# Linear thermal expansion coefficient at 300 K, elastic constant C33 and transverse speed of sound for crystals of space group P4/mmm

Calculated values (PET-OMAD-S, UPET) of the linear thermal expansion coefficient at 300 K, elastic constant C33 and transverse speed of sound are tabulated for 12 crystals of space group P4/mmm.

| crystal | linear thermal expansion at 300 K (×10⁻⁶/K) | C33 (GPa) | transverse speed of sound (km/s) |
|---|---|---|---|
| ZnNi | 11.57 | 199.4 | 2.9 |
| Al2NiRh | 11.62 | 202.1 | 3.2 |
| KCu4S3 | 28.20 | 62.4 | 1.9 |
| ZrHf3N4 | 5.38 | 577.0 | 3.5 |
| CuIr | 12.67 | 271.1 | 2.2 |
| ZrNbC2 | 6.55 | 555.4 | 4.6 |
| TaMo3 | 5.42 | 389.4 | 2.6 |
| VWSi4 | 7.70 | 454.6 | 4.5 |
| Ti2PtW | 8.77 | 247.7 | 2.3 |
| TaCo2Rh | 5.50 | 364.1 | 3.3 |
| ZrTiC2 | 7.98 | 493.5 | 4.9 |
| HfNbC2 | 6.38 | 573.6 | 3.9 |

Crystals with a higher elastic constant C33 mostly have a higher transverse speed of sound as well. An exception is ZrHf3N4: its elastic constant C33 is higher than that of ZrTiC2 (577.0 GPa against 493.5 GPa), yet its transverse speed of sound is lower (3.5 km/s against 4.9 km/s). Mean transverse speed of sound: 4.5 km/s for the 3 crystals that contain carbon, 2.9 km/s for all others. Of all entries, the transverse speed of sound is highest for ZrTiC2, at 4.9 km/s, and lowest for KCu4S3, at 1.9 km/s.